**Computed minimum optical phonon frequency, mean nearest-neighbour distance and formation energy in crystals that contain silicon**

For 16 crystals that contain silicon I calculated the minimum optical phonon frequency, mean nearest-neighbour distance and formation energy with SevenNet-0, using SevenNet, and the following table sets out the results. The mean atomic mass is taken from the formula, so it is not a calculated result like the rest of the table.

| crystal | structure | min. optical phonon at Γ (cm⁻¹) | mean nearest-neighbour distance (Å) | formation energy (eV/atom) | mean atomic mass (u) |
|---|---|---|---|---|---|
| NbSi5C6 | P3m1 | 81 | 1.907 | -0.2093 | 25.4 |
| SiGeSn2O8 | Cmm2 | 138 | 1.890 | -1.8454 | 38.8 |
| SnSiO3 | R32 | -98 | 1.911 | -1.7091 | 39.0 |
| ZnIn2SiO6 | P4/mmm | -264 | 1.966 | -1.2889 | 41.9 |
| SrSi2 | P4_132 | 36 | 2.692 | -0.3776 | 47.9 |
| Si5Ge3PbC3 | Cm | 41 | 2.066 | 0.2334 | 50.1 |
| CoCuSiGe | Pmn2_1 | 83 | 2.349 | -0.1597 | 55.8 |
| HfVSi4 | Amm2 | 101 | 2.543 | -0.4446 | 57.0 |
| Sr5Zr3Si8 | C2 | 72 | 2.700 | -0.4561 | 58.5 |
| ZrVRuSi2 | I-4m2 | 128 | 2.475 | -0.7158 | 59.9 |
| Si3Ge4Sn | P-43m | 83 | 2.459 | 0.0158 | 61.7 |
| CoRuSiGe | P4mm | 55 | 2.466 | -0.3316 | 65.2 |
| Ti2CoPtSi2 | P2_1/m | 80 | 2.419 | -0.9528 | 67.7 |
| Zr2TaWSi4 | Pm | 85 | 2.573 | -0.6534 | 82.4 |
| Ba6SiGeI4 | Fdd2 | 21 | 3.397 | -1.2965 | 119.4 |
| CoCuW8Si2 | P422 | 64 | 2.510 | -0.0928 | 137.4 |

Here minimum optical phonon frequency and formation energy do not follow each other in any obvious way. At one end of the range in minimum optical phonon frequency stands SiGeSn2O8 with 138 cm⁻¹, at the other ZnIn2SiO6 with -264 cm⁻¹. Negative numbers in the frequency column are not physical frequencies below zero. They stand for imaginary frequencies, and these indicate that the structure is unstable in this form.